This data set lists the minimum optical phonon frequency and lattice parameter a of 10 crystals of space group F-43m that contain iridium, all calculated with PET-MAD-S 1.6 in UPET 0.3.1.

```
crystal,min. optical phonon at Γ (cm⁻¹),a (Å)
HfTiIr4,-108,7.3061
TiAlIrW,131,6.1973
TiCu4Ir,99,6.6873
MgZrTlIr,108,6.6714
TiTaIr4,-126,7.2559
MgZrAlIr,128,6.4502
ScTiIr4,-83,7.2990
CaHfZnIr,75,6.7006
TiNbIr4,-116,7.2633
MgZrInIr,122,6.6085
```

The minimum optical phonon frequency is highest for TiAlIrW, with 131 cm⁻¹, and lowest for TiTaIr4, with -126 cm⁻¹. Across the table, crystals with a higher minimum optical phonon frequency tend to have a smaller lattice parameter a, although the trend is not strict. Set against TiTaIr4, HfTiIr4 breaks the pattern: with -108 cm⁻¹ its minimum optical phonon frequency is higher than the -126 cm⁻¹ of TiTaIr4, but with 7.3061 Å its lattice parameter a is larger than the 7.2559 Å of TiTaIr4. The 6 crystals that contain titanium have a mean minimum optical phonon frequency of -34 cm⁻¹, compared with 108 cm⁻¹ for the rest. Wherever a phonon table contains a negative frequency, that value denotes an imaginary mode, and the structure in question is therefore not stable as given.